# Entropy at 298 K and Grüneisen parameter for a set of crystals that contain boron

This table records the entropy at 298 K and Grüneisen parameter calculated for 9 crystals that contain boron. Quantum ESPRESSO was used with PBEsol throughout.

| crystal | structure | entropy at 298 K (J/(K·mol of atoms)) | Grüneisen parameter at 300 K |
|---|---|---|---|
| AlBP2 | R3m | 16.32 | 0.66 |
| RuB2 | Fddd | 13.15 | 1.27 |
| ScZr2B6 | R-3m | 11.38 | 1.28 |
| ScHfB4 | Pmmm | 12.34 | 1.30 |
| YZrB4 | Pmmm | 13.30 | 1.30 |
| Y2HfB6 | R-3m | 14.68 | 1.31 |
| HfTi2B6 | R-3m | 10.76 | 1.32 |
| Zr2TaB6 | R-3m | 12.76 | 1.45 |
| Ta2AlB6 | R-3m | 14.47 | 1.78 |

The Grüneisen parameter ranged from 0.66 for AlBP2 to 1.78 for Ta2AlB6. No clear relation between the Grüneisen parameter and the entropy at 298 K was seen in this table. Although Y2HfB6 and HfTi2B6 were almost equal in Grüneisen parameter (1.31 and 1.32), their entropy at 298 K was not: 14.68 J/(K·mol of atoms) for Y2HfB6 and 10.76 J/(K·mol of atoms) for HfTi2B6.